# Crystals of space group I4_1/amd: band gaps

Here you will find calculated values of the band gaps for 7 crystals of space group I4_1/amd. The calculations were done with GLLB-SC in GPAW. The geometries were not relaxed with the method used for the values here, but with r2SCAN. The mean atomic mass depends only on the formula and is listed for reference, not as a calculated result.

| crystal | mean atomic mass (u) | band gap (eV) |
|---|---|---|
| CaCu2O2 | 40 | 3.179 |
| AuF | 108 | 1.236 |
| AuBr | 138 | 3.439 |
| BaWO4 | 64 | 7.264 |
| SrCu2O2 | 49 | 3.403 |
| NaBiTe2 | 122 | 1.118 |
| AuCl | 116 | 3.154 |

The largest band gap in the table belongs to BaWO4, at 7.264 eV. The smallest belongs to NaBiTe2, at 1.118 eV. The band gap does not follow the mean atomic mass in any clear way here. Among the crystals, 3 contain oxygen. Their mean band gap is 4.615 eV, compared with 2.237 eV for the others.